All entries in the table below, the change in volume per atom and distance to the site's neighbours of 16 point defects in crystals that contain zinc, are results of calculations with r2SCAN+rVV10 performed in the unnamed plane-wave code.

| crystal | crystal structure | defect | change in volume (%) | mean distance to neighbours (Å) |
|---|---|---|---|---|
| ZnTe | zinc blende | 6.25% Al | 1.3 | 2.68 |
| ZnGaNO | Pca2_1 | Ge-doped, cell of 32 atoms | 0.8 | 1.86 |
| Cu2ZnSnS4 | I-42m | Ru-doped, cell of 40 atoms | 0.1 | 2.25 |
| ZnO | zinc blende | Sn-doped, cell of 32 atoms | 3.0 | 2.16 |
| ZnMoO4 | P2/c | In-doped, cell of 24 atoms | 2.6 | 2.15 |
| Zn3Al2Se6 | R3 | S-doped, cell of 44 atoms | -0.7 | 2.36 |
| ZnS | zinc blende | 25% Cu | -2.9 | 2.27 |
| MgZn2HgTe4 | P-4m2 | Cu-doped, cell of 32 atoms | -1.0 | 2.57 |
| ZnSe | wurtzite | Ag-doped, cell of 36 atoms | 0.7 | 2.57 |
| ZnP2 | Pna2_1 | Sb-doped, cell of 24 atoms | 3.0 | 2.52 |
| Cu2ZnSnSe4 | I-42m | Mg-doped, cell of 32 atoms | 2.4 | 2.55 |
| ZnSnP2 | I-42d | Ge-doped, cell of 40 atoms | -1.2 | 2.35 |
| ZnCd2Te3 | Imm2 | In-doped, cell of 30 atoms | 2.5 | 2.93 |
| Zn3Hg2Se5 | R3m | Fe-doped, cell of 30 atoms | 0.1 | 2.46 |
| ZnSnO3 | R-3 | Nb-doped, cell of 40 atoms | 0.7 | 2.02 |
| Mg3Zn2O5 | I4/mmm | In-doped, cell of 50 atoms | 2.8 | 2.17 |

No clear connection between the change in volume per atom and the distance to the site's neighbours emerges from these data. If we separate out the 5 crystals that contain oxygen, their mean change in volume per atom comes to 2.0 %, while the rest average 0.4 %.